For 10 films with (010) faces, the mean nearest-neighbour distance and surface energy come from calculations with PET-OMat-S in UPET. The table collects them.

```
crystal         crystal structure    film  mean nearest-neighbour distance (Å)  surface energy (J/m²)
TiVO4(010)                   Cmmm  13.1 Å                                 1.89                  0.423
CoNiB2(010)                Pmc2_1   7.8 Å                                 1.91                  2.151
FeCoB2(010)                Pmc2_1  11.7 Å                                 1.94                  2.939
Sc2AlInN4(010)               C2/m   7.9 Å                                 2.06                  2.005
VW2CN2(010)                  Amm2   5.7 Å                                 2.06                  2.502
ZrHf3CN(010)                 Amm2   7.5 Å                                 2.22                  1.731
CoNiRu(010)                P2_1/m   3.8 Å                                 2.39                  2.531
TaSiGe(010)                  Fdd2   4.4 Å                                 2.55                  1.669
W2Mo3(010)                   Fmmm   8.9 Å                                 2.67                  2.944
KLaAl8(010)                  C2/m   8.9 Å                                 2.80                  0.747
```

At the top of the range in mean nearest-neighbour distance is KLaAl8(010), with 2.80 Å. At the bottom is TiVO4(010), with 1.89 Å. No clear link between the surface energy and the mean nearest-neighbour distance appears in these results. FeCoB2(010) and W2Mo3(010) are close in surface energy, at 2.939 J/m² and 2.944 J/m². In mean nearest-neighbour distance they are far apart, at 1.94 Å and 2.67 Å.